Using VASP with PBE+D3(BJ), we computed the layer spacing, effective hole mass and mean nearest-neighbour distance of 7 sheets that contain tellurium. The table summarizes the results.

```
crystal          form  layer spacing (Å)  hole mass (mₑ)  mean nearest-neighbour distance (Å)
GaIn3Te2Se2  2 layers               8.58           1.681                                2.656
In4Te2SeS    2 layers               8.64           1.650                                2.671
TeO2         2 layers               6.01           0.564                                1.938
W2TeS3       2 layers               6.43           1.669                                2.459
Sb2Te2O      2 layers               5.72           0.438                                2.509
GaTe         4 layers               8.37           1.031                                2.561
Al2TeSe      3 layers               8.30           2.777                                2.549
```

In this set, the mean nearest-neighbour distance is largest for In4Te2SeS (2.671 Å) and smallest for TeO2 (1.938 Å). Looking across the table, layer spacing and mean nearest-neighbour distance mostly move together, a larger layer spacing usually meaning a larger mean nearest-neighbour distance. Compare TeO2 and Sb2Te2O: TeO2 has the larger layer spacing, 6.01 Å against 5.72 Å, yet its mean nearest-neighbour distance of 1.938 Å is smaller than the 2.509 Å found for Sb2Te2O.